**Table of mean nearest-neighbour distance, lattice thermal conductivity at 300 K and elastic constant C33 for crystals that contain aluminium**

This table covers 10 crystals that contain aluminium. Listed are mean nearest-neighbour distance, lattice thermal conductivity at 300 K and elastic constant C33, calculated at the PET-OMAD-S level with UPET 0.3.1.

| crystal | structure | mean nearest-neighbour distance (Å) | lattice thermal conductivity at 300 K (W/(m K)) | C33 (GPa) |
|---|---|---|---|---|
| AlCd2AgSe4 | I-42m | 2.49 | 2.58 | 65 |
| AlIn2Sb3 | P3m1 | 2.74 | 9.66 | 88 |
| ScAl2InN4 | R-3m | 2.12 | 11.24 | 465 |
| Al2Ga4Sb3P3 | P3m1 | 2.45 | 11.76 | 132 |
| AlGa2In2As5 | R3m | 2.50 | 12.86 | 117 |
| GaAlN2 | R-3m | 2.05 | 16.86 | 572 |
| Al5Sb4As | R3m | 2.60 | 25.27 | 105 |
| AlGa2Sb3 | I-4m2 | 2.65 | 27.94 | 73 |
| AlGa3InP5 | R3m | 2.37 | 29.37 | 151 |
| Al2GaAs3 | P3m1 | 2.46 | 34.36 | 130 |

Elastic constant C33 generally runs against mean nearest-neighbour distance: crystals whose mean nearest-neighbour distance is larger mostly have a lower elastic constant C33. An exception: AlIn2Sb3 has a mean nearest-neighbour distance of 2.74 Å against 2.49 Å for AlCd2AgSe4, so the larger value, but an elastic constant C33 of 88 GPa against 65 GPa, which is higher. GaAlN2 has the highest elastic constant C33, 572 GPa, and AlCd2AgSe4 the lowest, 65 GPa.